SevenNet-l3i5 calculations performed in SevenNet 0.13.0 provide the surface energy and mean nearest-neighbour distance of the 9 films that contain nitrogen collected here.

```
crystal        crystal structure    film  surface energy (J/m²)  mean nearest-neighbour distance (Å)
Ge3N4(0001)               P6_3/m   7.8 Å                   1.97                                1.810
ScN(001)               rock salt  13.6 Å                   1.12                                2.218
TaNO(100)                   C2/m   6.2 Å                   0.69                                1.924
AlB3N4(11-20)               P3m1   4.0 Å                   1.06                                1.525
TiWN2(10-10)               P-3m1   7.4 Å                   1.68                                2.086
Hf4CN(010)                  Cmmm   7.5 Å                   1.16                                2.219
BN(110)              zinc blende   5.1 Å                   2.15                                1.482
TaWN2(11-20)                P3m1   4.5 Å                   1.08                                1.984
WN(10-10)               wurtzite   7.6 Å                   1.24                                1.950
```

The largest mean nearest-neighbour distance in the table belongs to Hf4CN(010) (2.219 Å), the smallest mean nearest-neighbour distance to BN(110) (1.482 Å). Mean nearest-neighbour distance and surface energy do not appear to be related in any clear way here.